**Data for indium-doped crystals: calculated substitution energy and distance to the site's neighbours**

This table collects calculated substitution energy and distance to the site's neighbours for 12 indium-doped crystals. The method throughout is PBEsol, and the program is VASP 6.6.1.

| crystal | crystal structure | defect | substitution energy (eV) | mean distance to neighbours (Å) |
|---|---|---|---|---|
| AgAu | R-3m | In-doped, cell of 32 atoms | -0.26 | 2.903 |
| SnPb | R-3m | In-doped, cell of 32 atoms | -0.13 | 3.374 |
| BaAl4 | I4/mmm | In-doped, −1.5% biaxial strain in the (001) plane, cell of 25 atoms | -0.06 | 2.773 |
| TlMo3Se3 | P6_3/m | In-doped, cell of 28 atoms | 0.33 | 3.461 |
| Zr3Au | Pm-3n | In-doped, cell of 32 atoms | 0.34 | 3.094 |
| MgZn5O6 | Cm | In-doped, cell of 36 atoms | 0.78 | 2.091 |
| ZnCd3Se4 | P-43m | In-doped, cell of 32 atoms | 0.87 | 2.649 |
| Zn3Hg3SeS5 | P3m1 | In-doped, cell of 36 atoms | 1.00 | 2.596 |
| HgSiN2 | R3m | In-doped, cell of 28 atoms | 1.21 | 2.043 |
| MgZn4BeSe6 | P3m1 | In-doped, cell of 36 atoms | 1.50 | 2.711 |
| SiGeO4 | Cmmm | In-doped, cell of 24 atoms | 3.36 | 2.070 |
| BaSrTi2O6 | Amm2 | In-doped, cell of 30 atoms | 6.93 | 2.115 |

Broadly, the distance to the site's neighbours moves against the substitution energy: a higher substitution energy mostly goes with a smaller distance to the site's neighbours. One exception is In-doped MgZn4BeSe6. Its substitution energy is higher than that of In-doped MgZn5O6 (1.50 eV against 0.78 eV), yet its distance to the site's neighbours is larger (2.711 Å against 2.091 Å). In-doped TlMo3Se3 and In-doped AgAu likewise go against the tendency. Of the two, In-doped TlMo3Se3 has the higher substitution energy (0.33 eV, compared with -0.26 eV for In-doped AgAu), and still its distance to the site's neighbours of 3.461 Å is larger than the 2.903 Å of In-doped AgAu. The highest substitution energy in the table belongs to In-doped BaSrTi2O6 (6.93 eV). The lowest substitution energy belongs to In-doped AgAu (-0.26 eV). These energies describe neutral defects, where atoms are exchanged with the pure elements.